Calculations with PET-OMAD-S in UPET gave the volume per atom, density and elastic constant C12 of 13 crystals of space group R3m, which are collected in this table. The mean atomic mass in the table was not a result of the calculations but followed from the formula.

| crystal | mean atomic mass (u) | volume per atom (Å³) | density (g/cm³) | C12 (GPa) |
|---|---|---|---|---|
| HgSiSb2 | 118.0 | 30.41 | 6.45 | 48 |
| Cd2TeS | 96.1 | 29.24 | 5.46 | 36 |
| Mg6HgTe7 | 88.5 | 33.52 | 4.39 | 34 |
| K2Ba3SrCa2 | 82.2 | 55.57 | 2.46 | 8 |
| Ti2Ta3Si2C3 | 73.1 | 12.81 | 9.47 | 126 |
| ZnSnAsP | 72.5 | 23.61 | 5.10 | 50 |
| Al2B2Sb3As | 64.5 | 21.91 | 4.89 | 45 |
| MgGeSbP | 62.4 | 26.27 | 3.94 | 70 |
| Zr2HfNb2N5 | 61.7 | 11.17 | 9.17 | 143 |
| Nb3VC2N2 | 47.7 | 10.28 | 7.71 | 175 |
| Ti2NbN2 | 43.3 | 11.30 | 6.37 | 114 |
| GaBP2 | 35.6 | 15.55 | 3.80 | 61 |
| GaB4P2N3 | 21.7 | 9.25 | 3.89 | 143 |

Where the elastic constant C12 was higher, the volume per atom was usually smaller. MgGeSbP and Al2B2Sb3As went against this. With an elastic constant C12 of 70 GPa, MgGeSbP exceeded Al2B2Sb3As, at 45 GPa, yet the volume per atom of MgGeSbP was 26.27 Å³ and thus larger than the 21.91 Å³ of Al2B2Sb3As. The elastic constant C12 ranged from 8 GPa for K2Ba3SrCa2 to 175 GPa for Nb3VC2N2.